### Table of formation energy, volume per atom and maximum zone-centre phonon frequency without LO shift for crystals of four elements

This entry gives formation energy, volume per atom and maximum zone-centre phonon frequency without LO shift for 14 crystals of four elements. The values come from PBE calculations in VASP.

| crystal | formation energy (eV/atom) | volume per atom (Å³) | max. phonon at Γ, no LO shift (cm⁻¹) |
|---|---|---|---|
| HfWCN (P4/mmm) | −0.6800 | 11.12 | 564.00 |
| ScAlIn2N4 (P4mm) | −0.4953 | 11.71 | 723.62 |
| MnCoNiRu (Pmmm) | 0.0543 | 11.75 | 250.67 |
| LiNbMoO6 (R3) | −2.3063 | 12.25 | 920.30 |
| LiScAs2O7 (C2) | −1.9409 | 12.98 | 886.48 |
| Ba2SrTi3O9 (P3m1) | −3.1134 | 13.12 | 755.79 |
| KScZr2O6 (P4/mmm) | −2.8796 | 13.78 | 807.39 |
| BaMoGeO6 (P312) | −2.1526 | 15.03 | 735.42 |
| TiTaAl5Co (P4/mmm) | −0.2407 | 15.21 | 363.97 |
| Ti2InNi2P (R3m) | −0.5322 | 15.72 | 318.82 |
| Zn4TeSe2S (P3m1) | −0.6287 | 24.17 | 294.50 |
| Na4GeCS6 (Cm) | −0.6181 | 24.34 | 930.84 |
| Al2Ga3BiAs4 (R3m) | −0.2778 | 25.45 | 340.16 |
| AlGaIn3Sb5 (Cm) | −0.1285 | 33.87 | 291.99 |

Maximum zone-centre phonon frequency without LO shift ranges from 250.67 cm⁻¹ for MnCoNiRu to 930.84 cm⁻¹ for Na4GeCS6. Formation energy and maximum zone-centre phonon frequency without LO shift tend to move in opposite directions. Where the formation energy is higher, the maximum zone-centre phonon frequency without LO shift is mostly lower. Na4GeCS6 goes against this: its formation energy is higher than that of Ba2SrTi3O9 (−0.6181 eV/atom against −3.1134 eV/atom), yet its maximum zone-centre phonon frequency without LO shift is higher (930.84 cm⁻¹ against 755.79 cm⁻¹). The 5 crystals that contain oxygen have a mean maximum zone-centre phonon frequency without LO shift of 821.08 cm⁻¹. The others have a mean maximum zone-centre phonon frequency without LO shift of 453.17 cm⁻¹. Zn4TeSe2S and Na4GeCS6 have nearly the same formation energy, −0.6287 eV/atom and −0.6181 eV/atom. Their maximum zone-centre phonon frequency without LO shift differs clearly: 294.50 cm⁻¹ for Zn4TeSe2S, 930.84 cm⁻¹ for Na4GeCS6.